Listed here are 8 crystals that contain hafnium with their Fermi velocity and density of states near the Fermi level. These are calculated values, obtained with WC in FLEUR, not measurements. Before these calculations, the structures had been relaxed with another method, LDA. The mean atomic mass is not a result of the calculations. It follows directly from the chemical formula.

```
crystal	structure	mean Fermi velocity (×10⁵ m/s)	mean atomic mass (u)	DOS within 0.2 eV of the Fermi level (states/eV per atom)
HfTiSi2	Pmmm	4.809	70.63	0.479
ZrHfN2	P-6m2	6.386	74.43	0.255
Sc2HfFe	P4/mmm	2.646	81.06	1.015
HfTi2Fe	P4/mmm	3.036	82.52	1.044
Hf2CN	P-3m1	5.546	95.75	0.286
HfN	rock salt	11.188	96.25	0.295
Zr2HfFe	P4/mmm	3.149	104.20	1.153
HfTa2Fe	P4/mmm	3.858	149.06	0.828
```

Broadly, the density of states near the Fermi level moves against the Fermi velocity: a higher Fermi velocity mostly goes with a lower density of states near the Fermi level. Compare Zr2HfFe with Sc2HfFe: the Fermi velocity of Zr2HfFe is higher (3.149 ×10⁵ m/s against 2.646 ×10⁵ m/s), while its density of states near the Fermi level is higher (1.153 states/eV per atom against 1.015 states/eV per atom). This runs against the tendency.

Of the crystals listed, Zr2HfFe has the highest density of states near the Fermi level, at 1.153 states/eV per atom, and ZrHfN2 has the lowest density of states near the Fermi level, at 0.255 states/eV per atom. The 4 crystals that contain iron have a mean density of states near the Fermi level of 1.010 states/eV per atom. For the others the mean is 0.329 states/eV per atom.